Table of band gaps for crystals of space group Imm2

For 13 crystals of space group Imm2, the table reports the band gaps as calculated with G0W0@PBE in VASP. The geometries rest on a prior relaxation with PBE, a different method from the one used for the values. Unlike the other columns, the mean atomic mass follows directly from the formula, not from the calculations.

| crystal | band gap (eV) | mean atomic mass (u) |
|---|---|---|
| YScAl2O6 | 6.126 | 28.38 |
| Al2InN3 | 2.773 | 35.13 |
| AlGaInN3 | 1.920 | 42.26 |
| Al3SbP2 | 1.459 | 44.11 |
| LaAl2BiO6 | 4.395 | 49.78 |
| AlGaInP3 | 2.109 | 50.74 |
| Al3SbAsP | 1.769 | 51.43 |
| Ga2SeS2 | 1.616 | 56.51 |
| Ga3SbP2 | 1.167 | 65.48 |
| AlGaInAs3 | 0.972 | 72.72 |
| HfTiPb2O6 | 3.817 | 73.68 |
| MgPb2SeS2 | 1.163 | 96.97 |
| Zr2HfNi3Sn3 | 0.812 | 99.24 |

YScAl2O6 shows the largest band gap in the table, at 6.126 eV, while Zr2HfNi3Sn3 shows the smallest band gap, at 0.812 eV. In most pairs of crystals, the one with the larger band gap has the lower mean atomic mass. HfTiPb2O6 runs against this trend. Its band gap is larger than that of Al3SbP2 (3.817 eV against 1.459 eV), yet its mean atomic mass is higher (73.68 u against 44.11 u). In the series AlGaInN3 1.920 eV, AlGaInP3 2.109 eV, AlGaInAs3 0.972 eV, one element moves down its group of the periodic table, but the band gap does not change in one direction throughout. Compare Ga3SbP2 and MgPb2SeS2. Their band gaps almost agree, 1.167 eV against 1.163 eV, but their mean atomic masses differ clearly, 65.48 u against 96.97 u. These calculations say nothing about whether every crystal listed here can be made, and some are known only on paper.